## Crystals that contain phosphorus: minimum direct gaps

We calculated the minimum direct gaps of 7 crystals that contain phosphorus with HSE06, using VASP, and collected the results in the table below. All structures had been relaxed with PBE before these calculations. The mean atomic mass comes straight from the formula, not from the calculations.

```
crystal	mean atomic mass (u)	minimum direct gap (eV)
GaP (wurtzite)	50	2.10
Al3As2P (P3m1)	44	2.86
BP (wurtzite)	21	3.63
NaSnP (P6_3mc)	58	1.66
Ga3As2P (I-4m2)	65	1.48
B3SbP2 (P3m1)	36	2.26
AlP (wurtzite)	29	3.16
```

BP has the largest minimum direct gap in the table, at 3.63 eV. Ga3As2P has the smallest minimum direct gap, at 1.48 eV. On the whole, the minimum direct gap drops as the mean atomic mass rises, though not in every case. Al3As2P and B3SbP2 are an exception. Al3As2P has a higher mean atomic mass than B3SbP2 (44 u and 36 u), but a larger minimum direct gap (2.86 eV and 2.26 eV). Swapping one element for the next one down its group lowers the minimum direct gap each time: BP 3.63 eV, AlP 3.16 eV, GaP 2.10 eV.